Calculated band gap, effective hole mass and effective electron mass of 8 crystals that contain sulfur (PBEsol, VASP). Before these calculations, each structure was relaxed with PBE. The formula alone gives the mean atomic mass. It is not a calculated result.

```
crystal       structure  band gap (eV)  hole mass (mₑ)  mean atomic mass (u)  electron mass (mₑ)
Mg2ZnCd3Se5S       P3m1           0.80             0.3                 73.18               0.112
Zn6Te2SeS3         P31m           0.56             0.2                 68.55               0.117
ZnS              P6_3mc           1.90             0.4                 48.72               0.160
Al2CS               R3m           0.82             0.5                 24.51               0.324
LiAgS            I4/mmm           1.87             1.3                 48.96               0.355
ZrPtS4             Imma           0.46             0.7                 69.09               0.398
ZrHfS4             Pmmn           0.70             0.4                 66.33               0.510
Li4SiGeS6            Cm           2.23             1.8                 26.74               0.759
```

A larger band gap tends to go with a lower mean atomic mass, with some exceptions. Compared with Zn6Te2SeS3, Mg2ZnCd3Se5S has the larger band gap (0.80 eV against 0.56 eV), yet its mean atomic mass of 73.18 u is higher than the 68.55 u of Zn6Te2SeS3. The band gap is largest for Li4SiGeS6 (2.23 eV) and smallest for ZrPtS4 (0.46 eV). PBEsol usually gives band gaps below the measured ones.